## Computed effective electron mass and volume per atom of crystals that contain carbon

Here you will find calculated values of the effective electron mass and volume per atom for 10 crystals that contain carbon. The calculations were done with r2SCAN+D3(BJ) in the unnamed plane-wave code.

| crystal | electron mass (mₑ) | volume per atom (Å³) |
|---|---|---|
| Sc4TeSeC2 (R3m) | 0.926 | 22.097 |
| As2TeH4C (P2_1/c) | 1.030 | 19.393 |
| FeSn2C6N6 (P-3) | 1.933 | 15.671 |
| FeC5O5 (C2/c) | 3.875 | 15.041 |
| AuC2N3 (Cmcm) | 0.275 | 13.713 |
| ZnH10C10Br4N2 (P2_1/c) | 4.328 | 13.537 |
| SnH9C3Br (P2_1/m) | 0.570 | 12.162 |
| H4C4NO (C2/c) | 2.199 | 8.958 |
| H3CF (P2_1/c) | 1.068 | 8.864 |
| H4CN2O (P-42_1m) | 0.761 | 8.752 |

In this table, the volume per atom and the effective electron mass show no clear relation to each other. ZnH10C10Br4N2 has the largest effective electron mass in this set, 4.328 mₑ, while AuC2N3 has the smallest, 0.275 mₑ.